Computed volume per atom and transverse speed of sound, crystals of space group P2/m

The data set covers 15 crystals of space group P2/m. Their volume per atom and transverse speed of sound are computed values, from r2SCAN calculations run in the unnamed code.

```
crystal	volume per atom (Å³)	transverse speed of sound (km/s)
WMo3	15.71	3.3
ZrHf3O8	12.64	3.6
FeRuSe4	17.47	3.6
ZrVMo2	16.40	2.4
HfVMo2	16.26	2.3
FeRuTe4	22.21	3.0
TaNbMo2	16.67	2.5
Si3GeO8	8.16	6.5
NaScZn4As4	19.50	2.8
TiNbMo2	16.27	2.6
Al5Co	14.25	4.3
NbWMo2	16.21	3.1
Mg3HgO4	10.77	3.2
SiGe3O8	8.92	5.3
FeRuS4	14.49	4.8
```

Crystals with a higher transverse speed of sound generally have a smaller volume per atom, although the pattern is not without exceptions. FeRuTe4 and HfVMo2 go against this tendency. The transverse speed of sound of FeRuTe4 is higher (3.0 km/s compared with 2.3 km/s), but its volume per atom, at 22.21 Å³, is larger than the 16.26 Å³ of HfVMo2. The highest transverse speed of sound in the table belongs to Si3GeO8 (6.5 km/s), and the lowest to HfVMo2 (2.3 km/s). Along FeRuS4 4.8 km/s, FeRuSe4 3.6 km/s, FeRuTe4 3.0 km/s, where one element is swapped for its heavier group neighbour at each step, the transverse speed of sound falls steadily. Taking only the 4 crystals that contain oxygen, the mean transverse speed of sound comes to 4.7 km/s. The other crystals give a mean of 3.2 km/s.